### Tabulated maximum gap near the Fermi level and maximum atomic spin moment of point defects in crystals that contain oxygen

Listed below are 15 point defects in crystals that contain oxygen together with their maximum gap near the Fermi level and maximum atomic spin moment, as calculated with RPBE using GPAW. The structures were taken from an earlier relaxation with PBEsol.

| crystal | crystal structure | defect | max. gap near the Fermi level (eV) | max. spin moment of an atom (μB) |
|---|---|---|---|---|
| AlH6ClO4 | C2/c | S-doped, cell of 48 atoms | 4.04 | 0.46 |
| Mg2ZnO3 | Immm | Zn vacancy, +1.5% biaxial strain in the (001) plane, cell of 29 atoms | 3.32 | 0.12 |
| Al2AsPO8 | I-4 | Al vacancy, cell of 23 atoms | 3.02 | 0.45 |
| Li3TaO4 | Pmn2_1 | Ta interstitial, cell of 33 atoms | 2.95 | 0.37 |
| ScZnGaO4 | R3m | Ga vacancy, cell of 27 atoms | 2.81 | 0.21 |
| Ga2O3 | R-3c | Ga vacancy, cell of 39 atoms | 2.64 | 0.28 |
| Li2H2SeO5 | P2_1 | 10% N | 2.46 | 0.29 |
| ZrHfO4 | P2_1/m | 12.5% N | 2.36 | 0.22 |
| TiSnO4 | F-43m | Sb-doped, cell of 24 atoms | 2.13 | 0.17 |
| SrTiO3 | cubic perovskite | Ti-on-Sr antisite, cell of 40 atoms | 1.80 | 1.38 |
| GaIn3O6 | R3 | F interstitial, cell of 41 atoms | 1.37 | 0.11 |
| LiCoO2 | R-3m | Zn-doped, cell of 28 atoms | 1.12 | 0.14 |
| RbCuO | I4/mmm | 25% N | 0.57 | 0.18 |
| Ba2TiPbO6 | Fm-3m | 16.7% N | 0.32 | 0.29 |
| MnSeO4 | Cmcm | Mn-on-Se antisite, cell of 36 atoms | 0.31 | 4.30 |

Among these crystals, the Mn-on-Se antisite in MnSeO4 has the largest maximum atomic spin moment, at 4.30 μB, and the F interstitial in GaIn3O6 the smallest, at 0.11 μB. Here the maximum gap near the Fermi level varies without clear regard to the maximum atomic spin moment.